The density and mean nearest-neighbour distance of crystals that contain carbon

Using optB88-vdW in CP2K, the density and mean nearest-neighbour distance were calculated for 8 crystals that contain carbon, and these values make up the table below. The mean atomic mass in the table is not a result of the calculations, since it follows directly from the chemical formula.

| crystal | structure | density (g/cm³) | mean nearest-neighbour distance (Å) | mean atomic mass (u) |
|---|---|---|---|---|
| Si7C | P-43m | 2.474 | 2.142 | 26 |
| Si3C | P2/m | 2.613 | 1.973 | 24 |
| SnGeSiC | Pmm2 | 5.001 | 2.139 | 58 |
| TaCrWC | P-3m1 | 13.535 | 2.286 | 107 |
| ZnCd2C3N6 | C2/m | 4.472 | 1.512 | 34 |
| W2C | Pnnm | 16.733 | 2.121 | 127 |
| TaSi5Ge4C2 | Pm | 5.186 | 2.152 | 53 |
| TaC | rock salt | 14.370 | 2.234 | 96 |

In most cases, the crystals with a higher mean atomic mass are also the ones whose density is higher, so the two properties tend to rise together. Si7C does not follow this trend, however: its mean atomic mass is higher than that of Si3C (26 u against 24 u), yet its density, 2.474 g/cm³, is lower than the 2.613 g/cm³ of Si3C. The reason Si7C is less dense than Si3C, despite its heavier atoms, lies entirely in the space they occupy. The volume per atom of Si7C is 17.5 Å³, compared with 15.3 Å³ for Si3C, and because density equals mean atomic mass divided by volume per atom, this outweighs the difference in mass.